Using VASP 6.6.1 with r2SCAN, we calculated the minimum direct gap and ionisation energy for 11 films that contain sodium. The table shows what came out. Before these calculations, the structures were relaxed with a different method, PBEsol.

```
crystal,crystal structure,film,minimum direct gap (eV),ionisation energy (eV)
NaMgF3(100),Pnma,5.5 Å,6.7,8.2
Na4SnS4(001),P-42_1c,13.9 Å,2.6,6.2
KNaCl2(110),–,"9 Å, Na at the surface",4.9,6.6
NaC(110),I4_1/acd,11.8 Å,3.5,5.2
NaBiS2(11-20),R-3m,4.0 Å,2.9,5.1
NaBr(110),rock salt,12.6 Å,4.5,6.3
NaYSO(11-20),P3m1,8.5 Å,3.5,5.0
Na2Mg2SbAs(110),Pmma,9.0 Å,1.4,4.2
NaCoO2(11-20),R-3m,8.7 Å,0.5,3.6
NaLiCl2(110),P4/mmm,10.7 Å,6.2,7.1
Na3Li2Cl5(001),–,"14 Å, Li at the surface",5.9,7.5
```

As a rule of thumb for this table, the ionisation energy is higher in crystals whose minimum direct gap is larger. NaYSO(11-20) and Na4SnS4(001) go against this. Although NaYSO(11-20) has the larger minimum direct gap of the two, 3.5 eV against 2.6 eV, its ionisation energy is lower, 5.0 eV against 6.2 eV. If we split the table, the 3 crystals that contain chlorine come to a mean ionisation energy of 7.1 eV, compared with 5.5 eV for the others. NaMgF3(100) has the highest ionisation energy here, 8.2 eV, while NaCoO2(11-20) has the lowest ionisation energy, 3.6 eV.